Calculated values of formation energy and Poisson's ratio are given below for 15 crystals of space group P3m1. All were obtained with PET-OMat-S using UPET.

```
crystal      formation energy (eV/atom)  Poisson's ratio
FeCoNi                           0.0177            0.347
InTlSbN                          0.2390            0.433
InAuPd2                         -0.0842            0.399
TaWC                            -0.3611            0.297
AlGaSbAs                        -0.2442            0.254
NiPd2PtSi2                      -0.5459            0.354
Cr3Al2WC2                       -0.1617            0.241
HfSi3Ge2C2                       0.1555            0.306
Sc3Ga5N8                        -0.9030            0.304
MgCd5Te4Se2                     -0.5736            0.340
HgPbTeSe                        -0.2606            0.451
CoAuSn2                         -0.1232            0.343
TaNbCr2C2                       -0.2463            0.309
AlAgS2                          -0.6948            0.431
MgPb2Se2S                       -0.7638            0.282
```

Of all entries, the formation energy is highest for InTlSbN (0.2390 eV/atom) and lowest for Sc3Ga5N8 (-0.9030 eV/atom). No clear relation between the Poisson's ratio and the formation energy is apparent in this table. Although HfSi3Ge2C2 and Sc3Ga5N8 have almost equal Poisson's ratios, 0.306 and 0.304, their formation energies are clearly different, at 0.1555 eV/atom and -0.9030 eV/atom.